Calculated bulk modulus, Young's modulus, density and volume per atom for crystals of three elements

Listed are 12 crystals of three elements with their bulk modulus, Young's modulus, density and volume per atom, all calculated with PET-OMat-S as implemented in UPET 0.3.1.

| crystal | structure | bulk modulus (GPa) | Young's modulus (GPa) | density (g/cm³) | volume per atom (Å³) |
|---|---|---|---|---|---|
| Sn3SeS2 | P-3m1 | 53.0 | 62 | 5.33 | 25.903 |
| Al2GaAs3 | P-3m1 | 73.8 | 79 | 5.07 | 19.014 |
| CrCdF4 | I4/mcm | 84.3 | 84 | 4.96 | 13.414 |
| Si8Ge5C3 | Cm | 90.3 | 140 | 3.80 | 17.022 |
| Zn4CdO5 | I-4m2 | 119.7 | 97 | 5.70 | 13.218 |
| ScHfNi4 | F-43m | 158.7 | 177 | 9.29 | 13.653 |
| MnCo6Ni5 | P3m1 | 161.1 | 231 | 9.01 | 10.786 |
| NiPt3Si4 | P2_1/m | 170.7 | 167 | 10.80 | 14.538 |
| MnCoP2 | Pmn2_1 | 172.2 | 265 | 6.32 | 11.541 |
| CoCuPt2 | R3m | 199.4 | 213 | 15.42 | 13.805 |
| FePdB2 | I-4m2 | 217.6 | 199 | 8.22 | 9.281 |
| TaMoN | P3m1 | 247.0 | 211 | 12.39 | 12.993 |

In general, the bulk modulus is higher where the density is higher. Sn3SeS2 and Si8Ge5C3 go against this tendency: Sn3SeS2 has the higher density (5.33 g/cm³ against 3.80 g/cm³), yet its bulk modulus is lower (53.0 GPa against 90.3 GPa). The densities span 3.80 g/cm³ (Si8Ge5C3) to 15.42 g/cm³ (CoCuPt2).